Band gap on the k-point mesh, net spin moment per atom and formation energy for crystals that contain nickel

The table below gives calculated band gap on the k-point mesh, net spin moment per atom and formation energy for 8 crystals that contain nickel, obtained with PBE+U as implemented in VASP. Gaps under 0.1 eV are given as zero.

| crystal | gap on the k-point mesh (eV) | net moment per atom (μB) | formation energy (eV/atom) |
|---|---|---|---|
| Rb3Ni2O4 (Cc) | 1.3 | 0.00 | -1.18 |
| FeNiSiO4 (Pnma) | 3.0 | 0.00 | -2.23 |
| Sr2InNiO5 (Ima2) | 0.0 | 0.11 | -2.22 |
| Sr2TaNiO6 (Fm-3m) | 0.0 | 0.10 | -2.83 |
| Mg3NiP2O9 (C2/m) | 3.8 | 0.13 | -2.77 |
| Na2CoNiF6 (C2) | 3.0 | 0.00 | -2.57 |
| Li2NiAs2O7 (Imma) | 2.8 | 0.00 | -1.83 |
| NaSrNiF6 (P-31c) | 2.6 | 0.33 | -2.97 |

Splitting the table, the 3 crystals that contain strontium average 0.18 μB in net spin moment per atom, and the remainder 0.03 μB. There is a broad tendency for a higher formation energy to go with a smaller net spin moment per atom. One counter-example is Sr2InNiO5, whose formation energy of -2.22 eV/atom is higher than the -2.57 eV/atom of Na2CoNiF6. Even so, its net spin moment per atom is larger, at 0.11 μB compared with 0.00 μB.